# Calculated formation energies of crystals that contain mercury

For 14 crystals that contain mercury, the formation energies were calculated with LDA using CP2K, and the results are given below. Values of mean atomic mass follow from each formula and are not outputs of the calculations.

\begin{tabular}{lrrr}
\hline
crystal & structure & formation energy (eV/atom) & mean atomic mass (u) \\
\hline
Ga2HgTe4 & I-4 & -0.28 & 121.49 \\
ZnCd2HgSe4 & Cm & -0.47 & 100.83 \\
KHgSb & P6\_3/mmc & -0.40 & 120.48 \\
Cd5HgTe4Se2 & P3m1 & -0.35 & 119.25 \\
Zn2HgPb & F-43m & 0.26 & 134.64 \\
HgS & P3\_121 & -0.18 & 116.33 \\
CaHg2P2 & I4/mmm & -0.31 & 100.64 \\
Hg6SeS5 & P3m1 & -0.26 & 120.23 \\
Hg5Se4S & R3m & -0.21 & 135.09 \\
Hg6Te5Se & P3m1 & -0.15 & 160.04 \\
Hg2Ge & antifluorite & 0.18 & 157.94 \\
CdHg4Te4S & Cm & -0.20 & 145.72 \\
Cd4HgTe4S & Imm2 & -0.35 & 119.27 \\
Cd2Hg3Se2S3 & R3m & -0.38 & 108.07 \\
\hline
\end{tabular}

Most crystals with a higher mean atomic mass also show a higher formation energy, although the pattern is not strict. Compare Ga2HgTe4 and HgS: the mean atomic mass is 121.49 u for Ga2HgTe4 and 116.33 u for HgS, yet the formation energy of Ga2HgTe4, -0.28 eV/atom, is lower than that of HgS, -0.18 eV/atom.